Poisson's ratio, band gap and shear modulus of crystals that contain lead: calculated values

Please find below the Poisson's ratio, band gap and shear modulus of 11 crystals that contain lead, which I calculated with PBE in the unnamed plane-wave code.

```
crystal             structure  Poisson's ratio  band gap (eV)  shear modulus (GPa)
ZnPb                CsCl type             0.46           0.00                 3.53
PbF2                 fluorite             0.35           4.42                22.58
Zn3PbTe2SeS                Cm             0.33           0.87                13.50
Cd2PbSe2S               P-3m1             0.32           0.23                24.51
Cs2Pb2IBr5             I4/mmm             0.31           1.66                 7.73
ZrTiPb2O6                I4mm             0.29           2.39                22.97
PbTiO3       cubic perovskite             0.28           1.66                91.00
SnPb3Se2S2               Pmmm             0.26           0.00                28.76
PbSe                rock salt             0.26           0.44                27.25
SnPb6Se7               I4/mmm             0.25           0.18                27.48
SrTi2PbO6                Pmm2             0.23           2.26                39.62
```

The Poisson's ratio and the shear modulus tend to move in opposite directions: crystals with a higher Poisson's ratio mostly show a lower shear modulus. An exception can be seen in PbTiO3, whose Poisson's ratio (0.28) is higher than that of SnPb6Se7 (0.25), while its shear modulus (91.00 GPa) is higher than that of SnPb6Se7 (27.48 GPa). The tendency does not hold for PbF2 and Cs2Pb2IBr5 either. Of these two, PbF2 has the higher Poisson's ratio (0.35 versus 0.31), and yet its shear modulus of 22.58 GPa is higher than that of Cs2Pb2IBr5, which is 7.73 GPa. The highest Poisson's ratio belongs to ZnPb (0.46), and the lowest Poisson's ratio to SrTi2PbO6 (0.23).

As a rule, the band gaps from PBE fall below the measured values.